**Sheets that contain sulfur compared by mean nearest-neighbour distance, electron affinity, ionisation energy and band gap**

Calculations with PBE+rVV10L in VASP 6.6.1 give the mean nearest-neighbour distance, electron affinity, ionisation energy and band gap shown here. The set holds 6 sheets that contain sulfur.

| crystal | form | mean nearest-neighbour distance (Å) | electron affinity (eV) | ionisation energy (eV) | band gap (eV) |
|---|---|---|---|---|---|
| Sn2SeS | 2 layers | 2.690 | 3.7 | 4.36 | 0.666 |
| InS | single layer | 2.542 | 4.6 | 6.41 | 1.804 |
| ZrTiSnS6 | single layer | 2.482 | 5.9 | 6.41 | 0.508 |
| TiS2 | single layer | 2.444 | 6.1 | 6.78 | 0.728 |
| ZrTiPtS6 | single layer | 2.442 | 5.2 | 6.10 | 0.880 |
| MoS2 | 3 layers | 2.408 | 4.3 | 5.48 | 1.186 |

The largest electron affinity belongs to TiS2 (6.1 eV). The smallest electron affinity belongs to Sn2SeS (3.7 eV). Crystals with a larger electron affinity mostly have a higher ionisation energy as well. The trend is not strict. Not every crystal fits. ZrTiPtS6 has a larger electron affinity than InS (5.2 eV against 4.6 eV), but a lower ionisation energy (6.10 eV against 6.41 eV). Group the crystals by whether they contain titanium. There are 3 that do, with a mean electron affinity of 5.7 eV. The others have a mean of 4.2 eV.